**Formation energy, shear modulus, density and volume per atom across crystals that contain niobium**

This brief covers 7 crystals that contain niobium. Their formation energy, shear modulus, density and volume per atom, as listed in the table, were calculated with PET-OMat-S in UPET 0.3.1.

```
crystal                formation energy (eV/atom)  shear modulus (GPa)  density (g/cm³)  volume per atom (Å³)
Nb5V2 (C2/m)                               0.0631                 16.2              7.9                17.024
NbInPt (half-Heusler)                     -0.3998                 57.7             10.8                20.690
NbSiC2 (Ima2)                              0.1837                 59.0              4.8                12.513
TaNbAs2 (Imm2)                            -0.5909                 90.5              9.9                17.750
ZrNbW2Si4 (Pm)                            -0.3526                 91.5              8.9                15.432
Ti3NbCo12 (Cmmm)                          -0.2392                 92.5              8.4                11.594
Nb5C2N3 (P-6m2)                           -0.8058                179.5              7.7                11.379
```

The shear modulus ranges from 16.2 GPa for Nb5V2 to 179.5 GPa for Nb5C2N3. A higher shear modulus is, for the most part, accompanied by a smaller volume per atom.

The tendency does not hold for NbInPt and Nb5V2. Although NbInPt has a higher shear modulus (57.7 GPa, against 16.2 GPa for Nb5V2), its volume per atom of 20.690 Å³ is larger than the 17.024 Å³ of Nb5V2. Although their shear modulus is almost equal, at 91.5 GPa for ZrNbW2Si4 and 92.5 GPa for Ti3NbCo12, the two differ markedly in volume per atom: 15.432 Å³ against 11.594 Å³.